The table below lists effective electron mass and in-plane Young's modulus for 13 single layers, all calculated with PBE in VASP 6.6.1.

| crystal | electron mass (mₑ) | in-plane Young's modulus (N/m) |
|---|---|---|
| HfO2 | 1.488 | 160.3 |
| ZnCdF4 | 0.564 | 41.1 |
| CdF2 | 0.554 | 37.6 |
| Sc2Te2Se | 0.552 | 69.8 |
| MgCl2 | 0.407 | 36.4 |
| ZrSe2 | 0.371 | 61.5 |
| PtSe2 | 0.285 | 66.8 |
| GaInTe2 | 0.134 | 44.7 |
| BiSbSe3 | 0.114 | 62.9 |
| SbAsTe2Se | 0.111 | 6.7 |
| GeBi2Te4 | 0.104 | 74.4 |
| Sb2Te3 | 0.095 | 55.6 |
| BiAsTeSe2 | 0.090 | 56.7 |

Across these crystals, in-plane Young's moduli and effective electron masses vary without evident connection.